We report formation energy, Drude plasma energy and product of resistivity and mean free path of 8 crystals of space group Immm, all computed with PBEsol using VASP 6.6.1.

```
crystal   formation energy (eV/atom)  Drude plasma energy (eV)  resistivity × mean free path (×10⁻¹⁶ Ω m²)
Nb2PtSi2                     −0.7930                      3.54                                        18.8
Nb2CoSi2                     −0.7721                      3.57                                        13.4
Zr2VC3                       −0.6570                      4.28                                        12.8
AlCo2Ir                      −0.2481                      4.37                                         8.9
TiV2C3                       −0.6615                      5.03                                         9.1
Sc2ZrN3                      −2.1037                      5.66                                        13.3
Hf3C2N                       −1.4119                      5.74                                        13.5
NbMoB4                       −0.5688                      6.56                                         7.5
```

Crystals with a higher formation energy mostly have a smaller product of resistivity and mean free path. Counter to this, the product of resistivity and mean free path of Nb2PtSi2 (18.8 ×10⁻¹⁶ Ω m²) is larger than that of Sc2ZrN3 (13.3 ×10⁻¹⁶ Ω m²), although Nb2PtSi2 has the higher formation energy (−0.7930 eV/atom against −2.1037 eV/atom). Extremes of formation energy: AlCo2Ir at −0.2481 eV/atom and Sc2ZrN3 at −2.1037 eV/atom.